For this exercise, 7 crystals that contain magnesium were calculated with r2SCAN+D3(BJ) in VASP 6.6.1, and the table gives their band gap, effective electron mass and effective hole mass. These calculations start from structures that had already been relaxed with PBEsol.

```
crystal     structure  band gap (eV)  electron mass (mₑ)  hole mass (mₑ)
MgZnSe2           R3m            2.3                0.16            0.38
MgCd5Se4S2       P3m1            1.4                0.14            0.41
MgZn2SeS2       I-4m2            2.6                0.20            0.48
Mg3Te2S         P-3m1            1.0                0.27            0.37
MgCd2SeS2       I-4m2            1.9                0.18            0.45
Mg6ZnS7          R-3m            2.5                0.43            0.87
Mg2SiGeO6          R3            5.5                0.42            2.24
```

Of the crystals in the table, Mg2SiGeO6 has the largest effective hole mass, 2.24 mₑ, and Mg3Te2S the smallest, 0.37 mₑ. Crystals with a larger band gap mostly have a larger effective hole mass as well. Not every pair follows this. Although MgZnSe2 has a larger band gap than MgCd5Se4S2 (2.3 eV against 1.4 eV), its effective hole mass is smaller (0.38 mₑ against 0.41 mₑ). If we separate the 4 crystals that contain selenium from the rest, the mean effective hole mass is 0.43 mₑ for the first group and 1.16 mₑ for the second.